This page collects calculated ionisation energy and surface energy for 14 films that contain arsenic. The calculations were carried out in GPAW at the PBEsol level.

```
crystal            crystal structure    film  ionisation energy (eV)  surface energy (J/m²)
K2Be2AsP(11-20)                P-6m2   7.6 Å                     3.8                    0.6
AlGa2Sb2As(010)                 Imm2   8.5 Å                     4.7                    0.6
In6Sb2AsP3(010)                   Cm  13.0 Å                     4.8                    0.5
ZnGeAs2(11-20)                   R3m   8.0 Å                     4.9                    0.6
AlB2Sb2As(11-20)                P3m1   7.6 Å                     4.9                    1.0
GaInBAs3(11-20)                 P3m1   7.8 Å                     5.0                    0.3
Ir2SbAsS2(001)                  P2_1  11.8 Å                     5.0                    1.4
Ca2Si2As3Br3(010)                 Cm   4.1 Å                     5.0                    0.3
AlGaIn2As4(010)                   Cm   8.3 Å                     5.1                    0.6
Ga5SbAs4(100)                   Imm2   4.1 Å                     5.2                    0.5
Al2In3As5(100)                  Imm2   6.3 Å                     5.2                    0.7
Ga5AsP4(010)                      Cm   5.8 Å                     5.3                    0.9
Cd2AsI(11-20)                    R3m   4.5 Å                     5.6                    0.2
Al5AsP4(100)                    Imm2   3.9 Å                     6.0                    0.8
```

Among the listed crystals, the ionisation energy is highest for Al5AsP4(100), at 6.0 eV, and lowest for K2Be2AsP(11-20), at 3.8 eV. When the ionisation energy and the surface energy are compared across the table, no consistent relation is found.